The following table gives calculated values for the outward shift of the neighbours, defect formation energy and maximum shift of a host atom of 9 point defects in crystals that contain titanium. All values come from MACE-MPA-0 calculations performed in MACE 0.3.16.

| crystal | crystal structure | defect | mean outward shift of neighbours (Å) | defect formation energy (eV) | max. shift of a host atom (Å) |
|---|---|---|---|---|---|
| HfTiGe2O8 | Immm | O vacancy (next to 2 Ge and 1 Ti), cell of 35 atoms | 0.289 | 3.75 | 0.410 |
| HfTiC2 | P4/mmm | Ti vacancy, cell of 31 atoms | 0.140 | 7.06 | 0.144 |
| TiSiO4 | F-43m | Ti vacancy, cell of 23 atoms | 0.005 | 17.00 | 0.447 |
| Ti2O | CdI2 type | O vacancy, cell of 26 atoms | -0.004 | 5.33 | 0.018 |
| TiWN | P3m1 | Ti vacancy, cell of 26 atoms | -0.005 | 3.01 | 0.106 |
| TiAlGa | I4_1md | Ti vacancy (next to 6 Al, 4 Ga and 2 Ti), cell of 23 atoms | -0.032 | 1.75 | 0.103 |
| TiMoN2 | P-3m1 | Ti-on-Mo antisite, +0.5% biaxial strain in the (0001) plane, cell of 36 atoms | -0.033 | -2.36 | 0.059 |
| TiNbAl2Ru4 | R-3m | Ru vacancy (next to 4 Al, 3 Nb and 1 Ti), cell of 31 atoms | -0.038 | 2.18 | 0.064 |
| HfTi7Si8 | Pm | Si vacancy (site 8 of 8), cell of 31 atoms | -0.040 | 2.17 | 0.177 |

A larger outward shift of the neighbours is usually accompanied by a higher defect formation energy in this table. Not every crystal fits. The O vacancy in HfTiGe2O8 has a larger outward shift of the neighbours than the Ti vacancy in TiSiO4 (0.289 Å against 0.005 Å), but a lower defect formation energy (3.75 eV against 17.00 eV). Splitting the table into the 3 crystals that contain hafnium and the remainder gives mean outward shifts of the neighbours of 0.130 Å and -0.018 Å, respectively. The outward shift of the neighbours is largest for the O vacancy in HfTiGe2O8, with 0.289 Å, and smallest for the Si vacancy in HfTi7Si8, with -0.040 Å. The energies listed refer to neutral defects and to exchange of atoms with the pure elements.